This section reports the shear modulus, volume per atom and Debye temperature of 11 crystals of three elements. The values were computed at the MACE-MPA-0 level using MACE.

```
crystal	structure	shear modulus (GPa)	volume per atom (Å³)	elastic Debye temperature (K)
Ca3GeS	Imma	13.1	28.76	244.0
ZnHgSe2	Cm	16.7	27.13	178.6
Ni2AgSn	Pmm2	32.7	14.97	252.4
GdLuO3	P3m1	36.6	13.55	279.9
In2Ni3Au	P-3m1	36.8	15.05	247.8
CuScO2	P6_3/mmc	40.8	13.06	430.6
NaTa2O6	Fd-3m	55.7	16.72	418.3
Fe2Co2Pd	R3m	56.9	12.58	364.5
PbSb2O6	R-3m	60.6	13.55	395.7
SrMgO2	P4/mmm	70.2	14.40	556.8
LuIn2N3	Immm	100.4	12.97	456.5
```

A higher shear modulus usually goes together with a smaller volume per atom in this table. NaTa2O6 and GdLuO3 run against this tendency. NaTa2O6 has the higher shear modulus (55.7 GPa against 36.6 GPa), yet its volume per atom is larger (16.72 Å³ against 13.55 Å³). SrMgO2 and CuScO2 likewise do not follow the tendency. With 70.2 GPa, SrMgO2 has a higher shear modulus than CuScO2, which reaches 40.8 GPa. The volume per atom of SrMgO2 is nonetheless larger, at 14.40 Å³ against 13.06 Å³. The volume per atom ranges from 12.58 Å³ for Fe2Co2Pd to 28.76 Å³ for Ca3GeS.